## Computed energy above the bulk and layer spacing for sheets that contain antimony

With r2SCAN+rVV10 in the unnamed plane-wave code, the energy above the bulk and layer spacing were calculated for 14 sheets that contain antimony, and the table collects the results.

| crystal | form | energy above the bulk (J/m²) | layer spacing (Å) |
|---|---|---|---|
| ScGe2SbS5 | 2 layers | 0.44 | 15.436 |
| GeBiSbTe4 | 2 layers | 0.38 | 14.196 |
| GeSb2Te4 | 2 layers | 0.37 | 14.120 |
| Ge2Sb4Te7Se | 2 layers | 0.34 | 14.034 |
| GeSb2Te2S2 | 2 layers | 0.31 | 13.432 |
| BiSbTe3 | 2 layers | 0.31 | 10.455 |
| SiSbTe3 | 4 layers | 0.31 | 7.170 |
| SnBiSbTe4 | 2 layers | 0.31 | 14.111 |
| BiSbSe3 | 2 layers | 0.31 | 9.739 |
| Bi3SbTe5Se | 2 layers | 0.30 | 10.390 |
| Bi3SbTe6 | 2 layers | 0.30 | 10.509 |
| Sb4Te4SeS | 2 layers | 0.29 | 10.254 |
| Bi4Sb2Te8S | 2 layers | 0.29 | 10.409 |
| MnSb2F12 | 2 layers | 0.29 | 8.160 |

Crystals with a higher energy above the bulk tend to have a larger layer spacing as well. An exception is SiSbTe3: its energy above the bulk is higher than that of Bi4Sb2Te8S (0.31 J/m² against 0.29 J/m²), yet its layer spacing is smaller (7.170 Å against 10.409 Å). The comparison of BiSbSe3 with Bi3SbTe6 runs counter to the tendency as well: a higher energy above the bulk, 0.31 J/m² as opposed to 0.30 J/m², goes with a layer spacing that is smaller, 9.739 Å as opposed to 10.509 Å. Among the crystals, 5 contain germanium. Their mean layer spacing is 14.244 Å, that of the others 10.133 Å.